# Calculated values of mean nearest-neighbour distance and density across crystals that contain nickel

We compute the mean nearest-neighbour distance and density of 17 crystals that contain nickel with PBEsol, using VASP, and collect the results in the table below. The mean atomic mass column reflects the composition only and is not a result of the calculations.

| crystal | structure | mean nearest-neighbour distance (Å) | density (g/cm³) | mean atomic mass (u) |
|---|---|---|---|---|
| Mg2Ni | I4/mcm | 2.6285 | 3.6 | 35.77 |
| Al2NiO4 | spinel | 1.9170 | 4.5 | 25.24 |
| CrNiB8 | P2/m | 1.7884 | 4.5 | 19.72 |
| Al4NiRu | R-3m | 2.4630 | 4.7 | 44.62 |
| Al5Ni4 | I4/mmm | 2.4961 | 5.5 | 41.08 |
| SrNiAgP2 | I-4m2 | 2.5286 | 6.2 | 63.23 |
| Ni6Si2B | P-62m | 2.2119 | 7.8 | 46.57 |
| Fe5Co4Ni | P4/mmm | 2.4206 | 8.7 | 57.36 |
| In2Ni3Pd | P-6m2 | 2.5311 | 9.0 | 85.36 |
| GaNi2 | P6/mmm | 2.3735 | 9.0 | 62.37 |
| ZnNiCu2 | P4/mmm | 2.5050 | 9.1 | 62.79 |
| Ni3AuSn4 | Pmma | 2.5717 | 9.7 | 105.99 |
| Ni2HgSn | P-3m1 | 2.6014 | 10.8 | 109.17 |
| TaInNi2 | Heusler | 2.6413 | 12.1 | 103.29 |
| Ni2AuSn | Ama2 | 2.5831 | 12.4 | 108.27 |
| MnCoNi3Pt3 | Pmm2 | 2.5538 | 14.5 | 109.40 |
| FeNi2Pt3 | P4/mmm | 2.6160 | 16.1 | 126.41 |

The table spans mean nearest-neighbour distance values between 1.7884 Å, for CrNiB8, and 2.6413 Å, for TaInNi2. A larger mean nearest-neighbour distance mostly goes with a higher mean atomic mass in this set. The trend does not hold for Mg2Ni and SrNiAgP2. Although the mean nearest-neighbour distance of Mg2Ni is larger (2.6285 Å against 2.5286 Å), its mean atomic mass is lower (35.77 u against 63.23 u). The trend also fails for TaInNi2 relative to MnCoNi3Pt3. For TaInNi2 we obtain a mean nearest-neighbour distance of 2.6413 Å and a mean atomic mass of 103.29 u, and for MnCoNi3Pt3 the values are 2.5538 Å and 109.40 u. Thus TaInNi2 has the larger mean nearest-neighbour distance but the lower mean atomic mass. Mg2Ni and TaInNi2 show that a similar mean nearest-neighbour distance (2.6285 Å, 2.6413 Å) does not imply a similar mean atomic mass (35.77 u, 103.29 u).